The table below lists the Young's modulus, density and bulk modulus of 8 crystals that contain hafnium. All values were calculated with PET-OMAD-S in UPET.

```
crystal              Young's modulus (GPa)  density (g/cm³)  bulk modulus (GPa)
Hf2Ta5N7 (C2/m)                     327.82           15.068              289.83
Hf5Nb2N7 (C2/m)                     365.88           12.508              255.72
Hf3TiC4 (Pmmm)                      395.42           11.187              233.94
Zr2Hf3TiC3N3 (P31m)                 339.97           10.021              221.54
HfMo2 (cubic Laves)                 129.99           11.684              182.82
HfV3Si4 (Pm)                        248.42            6.646              167.58
HfNb2Si3 (Cmmm)                     146.48            7.742              155.39
HfSnS4 (C2/c)                        48.86            4.971               37.52
```

- Among these crystals the density is highest for Hf2Ta5N7 and lowest for HfSnS4, with values of 15.068 g/cm³ and 4.971 g/cm³.
- As a rule, crystals with a higher density also have a higher bulk modulus, though the tendency is not strict.
- One exception is HfMo2. Its density is higher than that of Hf3TiC4 (11.684 g/cm³ against 11.187 g/cm³), yet its bulk modulus is lower (182.82 GPa against 233.94 GPa).
- Averaged over the 3 crystals that contain nitrogen, the density is 12.532 g/cm³, compared with 8.446 g/cm³ for the rest.